**Calculated elastic constant C12, density and elastic constant C13 of crystals of space group I4_1/amd**

The table lists the elastic constant C12, density and elastic constant C13 of 12 crystals of space group I4_1/amd, as calculated with MACE-MPA-0 in MACE 0.3.16.

| crystal | C12 (GPa) | density (g/cm³) | C13 (GPa) |
|---|---|---|---|
| MgWO4 | 207.4 | 5.631 | 70.13 |
| TaGaO4 | 96.1 | 7.686 | 140.99 |
| CaZnO2 | 58.3 | 4.673 | 98.60 |
| TaBO4 | 26.0 | 7.835 | 186.87 |
| MgMoO4 | 109.4 | 3.895 | 60.79 |
| NaReO4 | 8.5 | 4.312 | 28.91 |
| LuTaO4 | 101.2 | 8.095 | 88.59 |
| HfSiO4 | 77.8 | 6.806 | 141.93 |
| NbWSi4 | 76.0 | 7.751 | 134.80 |
| ZnAu2O4 | 46.9 | 8.428 | 36.73 |
| TaAlO4 | 115.9 | 6.864 | 144.78 |
| CoCu | 126.8 | 8.873 | 138.30 |

No clear relation between the elastic constant C13 and the elastic constant C12 is apparent in this table. In the series TaBO4 26.0 GPa, TaAlO4 115.9 GPa, TaGaO4 96.1 GPa, a single element is replaced by the next one down its group, but the elastic constant C12 does not change in one direction throughout.